### Computed volume per atom and minimum optical phonon frequency for crystals of space group R3m that contain phosphorus

The table reports volume per atom and minimum optical phonon frequency for 12 crystals of space group R3m that contain phosphorus. These values were not measured but calculated, with MACE-MPA-0 in MACE. Unlike the other quantities, the mean atomic mass was not calculated but derived from the formula.

```
crystal      volume per atom (Å³)  min. optical phonon at Γ (cm⁻¹)  mean atomic mass (u)
GaIn4As2P3                  26.78                            34.28                 77.18
In4As3P                     28.90                            35.99                 89.38
AlGa6As3P4                  21.98                            37.65                 56.71
Ga7As3P4                    22.03                            37.94                 59.77
In5P4N                      24.40                            38.24                 71.20
Al3Ga2As3P2                 22.36                            50.01                 50.71
GaInAsP                     25.22                            58.38                 72.61
Al4AsP2N                    18.67                            64.27                 32.35
CaZrPI                      25.18                            73.07                 72.29
AlBP2                       16.06                           130.25                 24.93
NbVPC                       12.61                           153.28                 46.71
Al2PN                       15.16                           157.73                 24.74
```

The highest minimum optical phonon frequency in the table is found for Al2PN (157.73 cm⁻¹), and the lowest minimum optical phonon frequency for GaIn4As2P3 (34.28 cm⁻¹). In most cases, the mean atomic mass is lower where the minimum optical phonon frequency is higher. One deviation is seen for GaInAsP compared with AlGa6As3P4: the minimum optical phonon frequency is higher for GaInAsP (58.38 cm⁻¹) than for AlGa6As3P4 (37.65 cm⁻¹), whereas the mean atomic mass of GaInAsP (72.61 u) is higher than that of AlGa6As3P4 (56.71 u). The 7 crystals that contain arsenic have a mean minimum optical phonon frequency of 45.50 cm⁻¹, compared with 110.51 cm⁻¹ for the remaining crystals.